### Results: density of states near the Fermi level and work function for films that contain oxygen

Below are the density of states near the Fermi level and work function for 8 films that contain oxygen. All values are my own calculations, done with WC in SIESTA. Structure relaxation was done earlier, with PBE.

<table>
<tr><th>crystal</th><th>crystal structure</th><th>film</th><th>DOS within 0.2 eV of the Fermi level (states/eV per atom)</th><th>work function (eV)</th></tr>
<tr><td>TiCrO4(010)</td><td>Cmmm</td><td>9.7 Å</td><td>0.30</td><td>5.9</td></tr>
<tr><td>VMnO4(100)</td><td>Pmn2_1</td><td>7.2 Å</td><td>0.19</td><td>5.5</td></tr>
<tr><td>VWO4(010)</td><td>Cmmm</td><td>13.7 Å</td><td>0.49</td><td>5.1</td></tr>
<tr><td>MgPtO2(11-20)</td><td>R-3m</td><td>8.9 Å</td><td>1.11</td><td>4.3</td></tr>
<tr><td>TiNbO4(010)</td><td>Cmmm</td><td>10.2 Å</td><td>0.59</td><td>4.3</td></tr>
<tr><td>HfNbO4(001)</td><td>I4_1/a</td><td>10.4 Å</td><td>0.56</td><td>3.8</td></tr>
<tr><td>SrCuO2(001)</td><td>Cmcm</td><td>6.0 Å</td><td>0.73</td><td>3.2</td></tr>
<tr><td>V2O3(0001)</td><td>R-3c</td><td>4.8 Å</td><td>0.65</td><td>2.7</td></tr>
</table>

- MgPtO2(11-20) has the highest density of states near the Fermi level in the table, 1.11 states/eV per atom, and VMnO4(100) has the lowest density of states near the Fermi level, 0.19 states/eV per atom.
- As a rule in this table, a higher density of states near the Fermi level goes together with a smaller work function.
- One pair that does not fit is MgPtO2(11-20) (density of states near the Fermi level 1.11 states/eV per atom, work function 4.3 eV) and V2O3(0001) (density of states near the Fermi level 0.65 states/eV per atom, work function 2.7 eV). The density of states near the Fermi level of MgPtO2(11-20) is higher, and still its work function is larger.